Below are Young's modulus, elastic constant C13, longitudinal speed of sound and density of 9 crystals that contain ruthenium. All values come from PET-OMAD-S calculations run in UPET.

| crystal | structure | Young's modulus (GPa) | C13 (GPa) | longitudinal speed of sound (km/s) | density (g/cm³) |
|---|---|---|---|---|---|
| CaRu4Sn6 | I-42m | 161 | 87.5 | 4.936 | 8.399 |
| TiTa2Ru3 | P4/mmm | 199 | 219.1 | 5.065 | 13.152 |
| Be2PtRu | P4/mmm | 256 | 143.6 | 5.362 | 12.078 |
| HfPdRuSi2 | I-4m2 | 238 | 121.9 | 5.655 | 9.711 |
| RuWN2 | R-3m | 228 | 237.0 | 5.794 | 13.390 |
| NbAl2Ru | I-4m2 | 148 | 139.0 | 5.917 | 6.870 |
| TiNbRu6 | P4/mmm | 279 | 220.6 | 6.050 | 11.069 |
| Nb3Ru2N5 | R-3m | 316 | 197.1 | 6.955 | 9.067 |
| Zr2RuN3 | P-3m1 | 381 | 173.1 | 7.454 | 8.289 |

The Young's modulus and the longitudinal speed of sound tend to rise together, with some exceptions. The comparison between Be2PtRu and NbAl2Ru breaks the pattern. The Young's modulus is 256 GPa for Be2PtRu and 148 GPa for NbAl2Ru, but the longitudinal speed of sound of Be2PtRu, 5.362 km/s, is lower than the 5.917 km/s found for NbAl2Ru.